## Calculated mean nearest-neighbour distance, Debye temperature and Poisson's ratio for crystals that contain silicon

The table lists the mean nearest-neighbour distance, Debye temperature and Poisson's ratio of 9 crystals that contain silicon, calculated with PBEsol in VASP 6.6.1.

| crystal | mean nearest-neighbour distance (Å) | elastic Debye temperature (K) | Poisson's ratio |
|---|---|---|---|
| Si3Bi4 (P-43m) | 2.7155 | 169.1 | 0.317 |
| Si3Sn5 (P-43m) | 2.6382 | 272.3 | 0.261 |
| Sr3SiO (Pm-3m) | 2.7044 | 356.6 | 0.189 |
| ZrPdSi (P-62m) | 2.5866 | 428.9 | 0.296 |
| Ti2RuSi2 (P4/mbm) | 2.4443 | 582.5 | 0.258 |
| Li4Al4Si3Ge (P-43m) | 2.5552 | 602.7 | 0.177 |
| CoSi (C2/m) | 2.3050 | 613.2 | 0.292 |
| Si3C (Cmcm) | 1.9204 | 617.4 | 0.299 |
| Sr2SiGeO6 (Pmma) | 1.9959 | 733.9 | 0.214 |

The mean nearest-neighbour distance ranges from 1.9204 Å for Si3C up to 2.7155 Å for Si3Bi4. In general, where the mean nearest-neighbour distance is larger, the Debye temperature is lower. Compare Sr3SiO and Si3Sn5. The mean nearest-neighbour distance of Sr3SiO is larger, 2.7044 Å against 2.6382 Å, yet its Debye temperature of 356.6 K is higher than the 272.3 K of Si3Sn5.